GPAW calculations with r2SCAN gave the effective hole mass and effective electron mass of the 12 crystals of three elements in the table. Structures were relaxed beforehand with r2SCAN+D3(BJ). The mean atomic mass is given by the formula rather than calculated.

```
crystal         mean atomic mass (u)  hole mass (mₑ)  electron mass (mₑ)
In2TeSe (P3m1)                 109.1             0.2               0.100
TiSnS4 (P3m1)                   49.1             0.3               0.898
HfSeS (P3m1)                    96.5             0.3               0.583
Al2TeSe (P3m1)                  65.1             0.4               0.652
Zr2HfSe6 (R-3)                  92.8             0.5               0.508
SiSnS4 (P3m1)                   45.8             0.7               0.451
WSeS (P6_3mc)                   98.3             0.7               0.514
WSeS (P-3m1)                    98.3             0.8               0.536
Mo2SeS3 (Pm)                    61.2             0.8               0.699
HfSnS4 (P-3m1)                  70.9             0.9               0.469
Hf2SnS6 (C2/m)                  74.2             0.9               0.599
SnPbS4 (P3m1)                   75.7             1.5               0.408
```

No consistent trend links mean atomic mass and effective hole mass in these data. Mean effective hole mass: 0.8 mₑ for the 9 crystals that contain sulfur, 0.4 mₑ for the remaining ones. The largest effective hole mass belongs to SnPbS4, at 1.5 mₑ, and the smallest effective hole mass to In2TeSe, at 0.2 mₑ.